For this report I calculated the bulk modulus, transverse speed of sound, density and volume per atom of 11 crystals that contain iridium, using PBEsol in VASP, and the results are gathered in the table below.

```
crystal,structure,bulk modulus (GPa),transverse speed of sound (km/s),density (g/cm³),volume per atom (Å³)
NiIr3,P4/mmm,342.0,3.1,20.0,13.2
ScIr3,Cu3Au type,274.1,2.7,17.4,14.8
Al3Ir,Pmm2,157.2,2.5,7.9,14.4
Ti2Al2RhIrRu2,I4mm,231.9,3.4,9.8,13.8
Co2Ir,CdI2 type,266.9,3.2,14.4,11.9
PtIrW2,Pmm2,349.1,3.1,21.1,14.9
CoIr,P4/mmm,320.4,3.3,17.2,12.2
Al3Ir,P-6m2,121.5,2.2,7.5,15.2
CeIr3B,Pm-3m,241.3,1.9,16.1,15.0
IrSbS,P2_13,161.9,3.0,10.5,18.2
NiIrSi4,P4/mmm,181.4,2.7,7.1,14.1
```

On the whole, crystals with a higher transverse speed of sound have a smaller volume per atom, although the pattern is not perfect. One exception concerns PtIrW2 and NiIrSi4. The transverse speed of sound is higher for PtIrW2 (3.1 km/s) than for NiIrSi4 (2.7 km/s), while the volume per atom of PtIrW2, at 14.9 Å³, is larger than that of NiIrSi4, at 14.1 Å³. Ti2Al2RhIrRu2 comes out with the highest transverse speed of sound in the table, 3.4 km/s, whilst CeIr3B has the lowest transverse speed of sound, 1.9 km/s.